**Calculated ionisation energy, minimum direct gap and electron affinity for films with (100) faces that contain oxygen**

The table lists ionisation energy, minimum direct gap and electron affinity for 7 films with (100) faces that contain oxygen, calculated with r2SCAN+rVV10 in the unnamed plane-wave code. Structural relaxation was performed separately, with PBEsol.

```
crystal          crystal structure                   film  ionisation energy (eV)  minimum direct gap (eV)  electron affinity (eV)
Zr3S2O4(100)                     –  8 Å, S at the surface                     6.9                      2.2                   5.217
AlIn2Cu3O6(100)               C2/m                  5.1 Å                     5.6                      1.5                   4.289
Mg4ZnO5(100)                  C2/m                  4.3 Å                     4.5                      0.9                   3.648
ZrO2(100)                        –  8 Å, O at the surface                     7.7                      4.0                   3.614
SiGeN2O(100)                  P2_1                 19.2 Å                     7.1                      3.7                   3.483
SrYCoO4(100)                  I4mm                  7.4 Å                     3.4                      0.6                   3.141
HfO2(100)                   Pca2_1                  7.8 Å                     7.5                      4.5                   2.989
```

On the whole, ionisation energy follows minimum direct gap. Entries with a larger minimum direct gap mostly show a higher ionisation energy. The tendency does not hold for HfO2(100) compared with ZrO2(100). Although the minimum direct gap of HfO2(100) is larger (4.5 eV against 4.0 eV), its ionisation energy, 7.5 eV, is lower than the 7.7 eV of ZrO2(100).